## Table of lattice parameter a and elastic constant C12 for crystals with the half-Heusler structure

This page lists the lattice parameter a and elastic constant C12 of 15 crystals with the half-Heusler structure. I calculated all values with SevenNet-l3i5 in SevenNet.

| crystal | a (Å) | C12 (GPa) |
|---|---|---|
| ErZnPb | 6.6442 | 44.69 |
| RbNaSe | 7.5910 | 12.12 |
| NaLiSe | 6.4893 | 14.78 |
| LiPtSi | 5.7287 | 103.27 |
| MnHgSi | 6.2629 | 129.20 |
| NiPdSi | 5.5629 | 170.98 |
| PtSiPb | 6.4034 | 81.58 |
| VCoSi | 5.4477 | 197.58 |
| HfCoSi | 5.7925 | 93.29 |
| RuMoSi | 5.7789 | 198.69 |
| HfRuSi | 6.0264 | 84.37 |
| TiAlCo | 5.8687 | 115.09 |
| MnAgSi | 6.0085 | 91.86 |
| TiNiSi | 5.5585 | 155.30 |
| NiPtSi | 5.5358 | 140.32 |

Crystals with a higher elastic constant C12 mostly have a smaller lattice parameter a, though not in every case. RuMoSi does not fit the trend. Compared with NiPtSi, its elastic constant C12 is higher (198.69 GPa against 140.32 GPa), while its lattice parameter a is larger (5.7789 Å against 5.5358 Å). MnHgSi and HfCoSi likewise do not fit. Of the two, MnHgSi has the higher elastic constant C12, 129.20 GPa as opposed to 93.29 GPa, yet I get a lattice parameter a of 6.2629 Å for MnHgSi, which is larger than the 5.7925 Å of HfCoSi. Mean elastic constant C12: 131.49 GPa for the 11 crystals that contain silicon, 46.67 GPa for all others. Of all entries, RuMoSi has the highest elastic constant C12, at 198.69 GPa, and RbNaSe has the lowest, at 12.12 GPa.